### Density, formation energy and mean nearest-neighbour distance of crystals that contain silicon

The following table gives calculated values of density, formation energy and mean nearest-neighbour distance for 14 crystals that contain silicon. All values were obtained with PET-OMat-S in UPET.

| crystal | density (g/cm³) | formation energy (eV/atom) | mean nearest-neighbour distance (Å) |
|---|---|---|---|
| V5SiB2 (I4/mcm) | 5.620 | -0.6900 | 2.1854 |
| CrSi2 (fluorite) | 4.024 | 0.1666 | 2.4383 |
| LiFe6Si3Ge (R3m) | 6.246 | -0.2893 | 2.4070 |
| LiFe6Si4 (R-3m) | 5.804 | -0.3377 | 2.3996 |
| Si3Ge13 (P3m1) | 4.614 | 0.0161 | 2.4526 |
| SiGeC (C2/m) | 4.272 | 0.3615 | 1.8532 |
| FeCo3Si2 (C2/m) | 7.452 | -0.3566 | 2.3486 |
| WMoSi2Ge2 (I4_1md) | 9.189 | -0.1851 | 2.6442 |
| HfSi5C6 (P3m1) | 4.748 | -0.1461 | 1.9206 |
| CoPdSi2 (P4mm) | 7.145 | -0.4286 | 2.3573 |
| Si3Sb4 (I-43d) | 4.907 | 0.3220 | 2.6448 |
| Co2Si (antifluorite) | 6.596 | -0.2199 | 2.2851 |
| Si3SnC2 (P321) | 4.238 | 0.3222 | 1.9303 |
| ZrHf3Si6Ge2 (C2) | 7.747 | -0.4761 | 2.6644 |

The formation energy is highest for SiGeC, at 0.3615 eV/atom, and lowest for V5SiB2, at -0.6900 eV/atom. Crystals with a higher formation energy tend, on the whole, to have a lower density. WMoSi2Ge2 departs from this trend. Its formation energy is higher than that of V5SiB2 (-0.1851 eV/atom against -0.6900 eV/atom), yet its density is higher (9.189 g/cm³ against 5.620 g/cm³). The mean formation energy is 0.1792 eV/atom among the 3 crystals that contain carbon and -0.2253 eV/atom among those that do not.